For 16 crystals that contain nickel, we calculated the minimum optical phonon frequency, longitudinal speed of sound, elastic constant C12 and Debye temperature with MACE-MPA-0, using MACE 0.3.16. The results are collected in the table.

```
crystal       structure  min. optical phonon at Γ (cm⁻¹)  longitudinal speed of sound (km/s)  C12 (GPa)  elastic Debye temperature (K)
ThNi2       cubic Laves                            58.43                                 3.4       98.9                         172.54
NiAs2          fluorite                           129.92                                 4.7       95.8                         229.75
Fe7Ni2            P-31m                            91.83                                 4.6       95.0                         287.01
MgNi2Ge         Heusler                           127.52                                 4.9      112.8                         307.91
Mn2NiAg          P4/mmm                           106.02                                 4.7       63.8                         332.46
TaCoNi3Ge          P3m1                            84.67                                 5.2      194.6                         340.74
Ni2CuTeO6            R3                           113.68                                 5.9      144.3                         359.13
NiCu3Ru            I4mm                            94.95                                 5.1      113.4                         368.44
Fe6NiPt          P4/mmm                           108.82                                 5.4       83.5                         368.67
NiCu2Ru          I4/mmm                           146.63                                 5.3      178.2                         371.09
Fe9NiPd2         P4/mmm                           108.24                                 5.5       74.6                         380.49
NbNiSi     half-Heusler                           210.10                                 6.4      130.1                         440.37
ZrAlNi2        P6_3/mmc                           112.70                                 6.1      107.2                         440.82
HfAlNi6          P4/mmm                           118.12                                 5.6      127.0                         444.95
Co3Ni            I4/mmm                           177.37                                 6.4      166.9                         536.21
VAlNi2O6             R3                           176.44                                 7.8      154.8                         634.85
```

The highest Debye temperature in the table belongs to VAlNi2O6 and the lowest Debye temperature to ThNi2. The longitudinal speed of sound and the Debye temperature tend to move together in this table, although not every pair of crystals follows the pattern. One exception is Ni2CuTeO6, whose longitudinal speed of sound of 5.9 km/s is higher than the 5.3 km/s of NiCu2Ru, whilst its Debye temperature, 359.13 K, is lower than 371.09 K. Among the crystals in the table, 3 contain aluminium. Their mean Debye temperature is 506.87 K, compared with 345.75 K for all others.